The following table summarises calculated minimum direct gaps for 8 crystals that contain phosphorus, obtained with evGW0@PBEsol in VASP. Before these calculations, the structures were relaxed with a different method, r2SCAN. The mean atomic mass listed in the table is obtained from the formula, not from the calculations.

| crystal | structure | minimum direct gap (eV) | mean atomic mass (u) |
|---|---|---|---|
| BP | wurtzite | 3.734 | 20.9 |
| BP | R-3m | 3.258 | 20.9 |
| BP | zinc blende | 4.445 | 20.9 |
| B5As4P | R3m | 3.341 | 38.5 |
| GaP | wurtzite | 2.267 | 50.3 |
| Ga2BAs2P | Imm2 | 1.326 | 55.2 |
| AlGaIn2P4 | R3m | 1.811 | 56.3 |
| Ga7As3P4 | R3m | 1.862 | 59.8 |

- In these crystals, a larger minimum direct gap generally goes along with a lower mean atomic mass.
- Comparing Ga7As3P4 with Ga2BAs2P shows a departure from the tendency: Ga7As3P4 has the larger minimum direct gap (1.862 eV versus 1.326 eV) but the higher mean atomic mass (59.8 u versus 55.2 u).
- For the 4 crystals that contain gallium, the minimum direct gap averages 1.817 eV. The remaining entries average 3.695 eV.
- Of the crystals listed, BP (zinc blende) has the largest minimum direct gap (4.445 eV), while the smallest minimum direct gap belongs to Ga2BAs2P (1.326 eV).